## Table of defect formation energy and maximum gap near the Fermi level for point defects in crystals that contain aluminium

Below you'll find 15 point defects in crystals that contain aluminium with their defect formation energy and maximum gap near the Fermi level. These are calculated values. The method was PBEsol, run in GPAW 26.7.0.

```
crystal     crystal structure                                                                         defect  defect formation energy (eV)  max. gap near the Fermi level (eV)
AlGaIn2As4               Pmm2                                            Al-on-Ga antisite, cell of 32 atoms                        -0.257                                 0.3
InAlSb2                Pmn2_1                                            In-on-Al antisite, cell of 32 atoms                         0.069                                 0.4
Al7Sb3As4                 R3m                              As-on-Sb antisite (site 3 of 3), cell of 42 atoms                        -0.719                                 0.6
AlP                  wurtzite                                             P-on-Al antisite, cell of 36 atoms                         1.596                                 0.6
Al3InSb4                 Amm2                                                   In vacancy, cell of 31 atoms                         2.388                                 0.6
AlAs                 wurtzite                                                   As vacancy, cell of 35 atoms                         3.682                                 0.6
GaAlAs2                  P3m1    Al interstitial, −0.8% biaxial strain in the (0001) plane, cell of 37 atoms                         1.942                                 0.8
YSc2Al3N6                  C2                                               H interstitial, cell of 37 atoms                         1.364                                 0.9
Al2AsP                   P3m1                                              As interstitial, cell of 37 atoms                         2.874                                 0.9
Al4As3P                  Amm2                               P-on-As antisite (site 2 of 2), cell of 64 atoms                        -0.302                                 1.2
AlCuO2                   R-3m  Cu-on-Al antisite, +0.8% biaxial strain in the (0001) plane, cell of 28 atoms                         6.421                                 1.7
AlBN2                   P-4m2                                                   Al vacancy, cell of 63 atoms                         6.902                                 2.3
AlInO3                    R32                                            In-on-Al antisite, cell of 40 atoms                         3.679                                 2.4
ScAlMgO4                  R3m                            O vacancy (next to 1 Mg and 3 Sc), cell of 27 atoms                         6.519                                 2.4
AlF3                ReO3 type                                                    F vacancy, cell of 31 atoms                         6.777                                 4.9
```

Crystals with a larger maximum gap near the Fermi level mostly have a higher defect formation energy as well. It is a tendency, not a strict rule. The P-on-As antisite in Al4As3P and the In vacancy in Al3InSb4 go against this. The P-on-As antisite in Al4As3P has the larger maximum gap near the Fermi level, 1.2 eV against 0.6 eV. Yet its defect formation energy is lower, -0.302 eV against 2.388 eV. For maximum gap near the Fermi level, the F vacancy in AlF3 is at the top with 4.9 eV. The Al-on-Ga antisite in AlGaIn2As4 is at the bottom with 0.3 eV.

The defect energies refer to exchange of atoms with the pure elements. The defects themselves are neutral.